# Yttrium-doped crystals: substitution energy, distance to the site's neighbours and maximum atomic spin moment

The following table contains calculated values: the substitution energy, distance to the site's neighbours and maximum atomic spin moment of 9 yttrium-doped crystals, obtained with r2SCAN in VASP.

\begin{tabular}{lrrrrr}
\hline
crystal & crystal structure & defect & substitution energy (eV) & mean distance to neighbours (Å) & max. spin moment of an atom (μB) \\
\hline
Sr2ZnN2 & I4/mmm & Y-doped, cell of 25 atoms & -1.099 & 2.4864 & 0.1 \\
BaH2 & Pnma & Y-doped, cell of 24 atoms & 0.704 & 2.3570 & 0.0 \\
ZrHfGe2O8 & P422 & Y-doped, cell of 48 atoms & 2.122 & 2.3232 & 0.0 \\
ZrTiO4 & P2/c & Y-doped, cell of 24 atoms & 2.287 & 2.3341 & 0.1 \\
ZrO2 & Pca2\_1 & Y-doped, cell of 24 atoms & 2.373 & 2.3075 & 0.4 \\
Zr3TiO8 & I-42m & Y-doped, cell of 24 atoms & 2.393 & 2.2495 & 0.1 \\
Zr3HfO8 & Pmm2 & Y-doped, cell of 24 atoms & 2.451 & 2.2640 & 0.1 \\
ZrHfO4 & I4\_1/a & Y-doped, cell of 24 atoms & 2.472 & 2.2732 & 0.1 \\
Hf2Si3C5 & P3m1 & Y-doped, cell of 40 atoms & 2.515 & 2.2524 & 0.1 \\
\hline
\end{tabular}

The distance to the site's neighbours ranges from 2.2495 Å for Y-doped Zr3TiO8 to 2.4864 Å for Y-doped Sr2ZnN2. As the distance to the site's neighbours increases, the substitution energy mostly decreases.

An exception is Y-doped ZrHfO4. Its distance to the site's neighbours of 2.2732 Å exceeds the 2.2495 Å of Y-doped Zr3TiO8, but its substitution energy, 2.472 eV, is higher than that of Y-doped Zr3TiO8, 2.393 eV. A mean distance to the site's neighbours of 2.2919 Å is found for the 6 crystals that contain oxygen, compared with 2.3653 Å for the rest. Here the defects are neutral, and the energies are for atoms exchanged with the pure elements.